In UPET, we ran PET-OMAD-S calculations on 11 crystals of space group R-3. The table holds the resulting elastic constant C11, density and volume per atom.

\begin{tabular}{lrrr}
\hline
crystal & C11 (GPa) & density (g/cm³) & volume per atom (Å³) \\
\hline
ZnGeO3 & 349.1 & 6.231 & 9.9 \\
Na2WSnO6 & 248.4 & 6.271 & 11.8 \\
InCu6AuS4 & 91.7 & 7.317 & 15.5 \\
AlInS3 & 149.2 & 4.067 & 19.4 \\
Ge & 111.3 & 5.915 & 20.4 \\
Li2TaNbSe6 & 82.0 & 6.091 & 20.8 \\
Li2NbSbSe6 & 59.1 & 5.398 & 21.6 \\
CuAg5Sn6 & 83.4 & 8.357 & 21.8 \\
La2WS6 & 61.8 & 5.347 & 22.6 \\
AlInSe3 & 118.1 & 5.517 & 22.8 \\
AlInTe3 & 77.8 & 5.990 & 29.1 \\
\hline
\end{tabular}

If you compare the elastic constant C11 and the volume per atom column, you will see that a higher elastic constant C11 mostly goes with a smaller volume per atom. Not every pair fits. Take AlInSe3 (elastic constant C11 118.1 GPa, volume per atom 22.8 Å³) and Li2TaNbSe6 (elastic constant C11 82.0 GPa, volume per atom 20.8 Å³): AlInSe3 has the higher elastic constant C11, yet its volume per atom is larger. Comparing AlInTe3 with Li2NbSbSe6 gives another case of this kind. Of the two, AlInTe3 has the higher elastic constant C11 (77.8 GPa, compared with 59.1 GPa), yet its volume per atom (29.1 Å³) is larger than that of Li2NbSbSe6 (21.6 Å³).